### Calculated density, formation energy, minimum optical phonon frequency and mean nearest-neighbour distance across crystals that contain thorium

For 11 crystals that contain thorium, the table gives the density, formation energy, minimum optical phonon frequency and mean nearest-neighbour distance that MACE 0.3.16 yields at the MACE-MPA-0 level.

| crystal | density (g/cm³) | formation energy (eV/atom) | min. optical phonon at Γ (cm⁻¹) | mean nearest-neighbour distance (Å) |
|---|---|---|---|---|
| Th2Au (I4/mcm) | 13.0 | -0.43 | 49 | 3.14 |
| ThCd2 (P6/mmm) | 9.8 | -0.19 | 63 | 3.09 |
| ThAu2 (P6/mmm) | 15.1 | -0.72 | 49 | 2.96 |
| ThPdSn (half-Heusler) | 9.6 | -0.90 | 118 | 2.95 |
| ThCdIr (P-62m) | 13.2 | -0.60 | 41 | 2.90 |
| Th2AsIO2 (P4mm) | 9.2 | -2.59 | 61 | 2.63 |
| ThGa2C (R-3m) | 8.4 | 0.12 | -231 | 2.12 |
| ThAl2C (R-3m) | 6.5 | 0.09 | -214 | 2.12 |
| ThZr2O6 (C2/m) | 6.2 | -3.66 | 93 | 2.09 |
| ThP2C (R-3m) | 7.6 | -0.17 | -315 | 1.99 |
| ThB2C (R-3m) | 8.8 | -0.57 | 81 | 1.79 |

The minimum optical phonon frequency reaches its maximum for ThPdSn (118 cm⁻¹) and its minimum for ThP2C (-315 cm⁻¹). Where the formation energy is higher, the minimum optical phonon frequency is usually lower.

One exception involves ThCd2 and ThCdIr. The formation energy of ThCd2 is higher (-0.19 eV/atom against -0.60 eV/atom), but its minimum optical phonon frequency is higher (63 cm⁻¹ against 41 cm⁻¹). A similar exception appears for ThB2C and ThAu2: the formation energy of ThB2C is higher than that of ThAu2 (-0.57 eV/atom against -0.72 eV/atom), but the minimum optical phonon frequency of ThB2C is higher (81 cm⁻¹ against 49 cm⁻¹). Along the series ThB2C 81 cm⁻¹, ThAl2C -214 cm⁻¹, ThGa2C -231 cm⁻¹, the minimum optical phonon frequency falls at each step down the group. For the 4 crystals that contain carbon, the mean minimum optical phonon frequency is -170 cm⁻¹, while the remaining crystals average 68 cm⁻¹.

Negative numbers in the phonon table mark imaginary frequencies. Where one appears, the structure is not stable in the form given.